Here we have 11 films with (001) faces. For each one the table gives the ionisation energy, band gap and electron affinity. These are calculated values, from PBEsol runs in GPAW. The crystal structures were relaxed beforehand, with PBE.

| crystal | crystal structure | film | ionisation energy (eV) | band gap (eV) | electron affinity (eV) |
|---|---|---|---|---|---|
| ZrGeSeO3(001) | – | 11 Å, Se at the surface | 4.78 | 0.192 | 4.58 |
| GeO2(001) | – | 7 Å, Ge at the surface | 6.90 | 0.274 | 6.63 |
| Sn(001) | diamond | 10.0 Å, H-capped | 4.86 | 0.403 | 4.45 |
| SrCuO2(001) | Cmcm | 8.0 Å | 3.99 | 0.534 | 3.45 |
| Si(001) | C2/m | 4.7 Å, H-capped | 5.14 | 1.867 | 3.27 |
| Ba2SnO4(001) | I4/mmm | 20.2 Å | 3.76 | 2.308 | 1.45 |
| TlCl(001) | rock salt | 9.8 Å | 5.61 | 2.728 | 2.88 |
| Na3HF2(001) | C2/m | 19.0 Å | 4.58 | 3.869 | 0.71 |
| SnF2(001) | P4_12_12 | 8.5 Å | 5.95 | 3.872 | 2.08 |
| TiGe2O6(001) | C2 | 17.6 Å | 8.16 | 3.888 | 4.27 |
| PbF2(001) | Pnma | 11.5 Å | 6.36 | 4.217 | 2.14 |

The electron affinity and the band gap tend to move in opposite directions in this table. A crystal with a larger electron affinity will most often have a smaller band gap. A few may break the pattern. Here is a case that breaks the rule. TiGe2O6(001) has an electron affinity of 4.27 eV, Ba2SnO4(001) one of 1.45 eV. So the electron affinity is larger for TiGe2O6(001). Its band gap is 3.888 eV, though, and that is larger than 2.308 eV for Ba2SnO4(001). We see the same kind of exception for PbF2(001) and Na3HF2(001). The electron affinity is larger for PbF2(001) (2.14 eV) than for Na3HF2(001) (0.71 eV). The band gap does not follow. It is larger for PbF2(001) (4.217 eV) than for Na3HF2(001) (3.869 eV). Compare two groups. Group one: the 3 crystals that contain germanium, with a mean electron affinity of 5.16 eV. Group two: the rest, with 2.55 eV.